## Results for crystals of two elements: Fermi velocity and density of states near the Fermi level

You'll find 14 crystals of two elements listed below together with their Fermi velocity and density of states near the Fermi level, each calculated with PW91 using Quantum ESPRESSO 7.5. The crystal structures themselves come from an earlier relaxation with PBEsol.

```
crystal           mean Fermi velocity (×10⁵ m/s)  DOS within 0.2 eV of the Fermi level (states/eV per atom)
AlCo (CsCl type)                           2.985                                                       0.41
LaAu (Cmcm)                                4.398                                                       0.73
RuMo (WC type)                             5.146                                                       0.90
NbP (WC type)                              3.073                                                       0.27
HfN (rock salt)                           11.012                                                       0.30
AlAs (rock salt)                           7.485                                                       0.41
AlRu (CsCl type)                           5.643                                                       0.78
AuPd (R-3m)                                5.300                                                       0.62
MoN (wurtzite)                             3.355                                                       0.64
LaPt (Cmcm)                                5.483                                                       0.73
NbAs (WC type)                             3.304                                                       0.20
LaPd (Cmcm)                                4.952                                                       0.75
Ga2Cu (P4/mmm)                            11.275                                                       0.25
TaAs (rock salt)                           6.245                                                       0.77
```

Of all the crystals here, RuMo has the highest density of states near the Fermi level (0.90 states/eV per atom) and NbAs the lowest (0.20 states/eV per atom). As far as this table goes, knowing the density of states near the Fermi level of a crystal tells you little about its Fermi velocity. If you take the 3 crystals that contain lanthanum, their mean density of states near the Fermi level comes to 0.74 states/eV per atom, against 0.50 states/eV per atom for the remainder.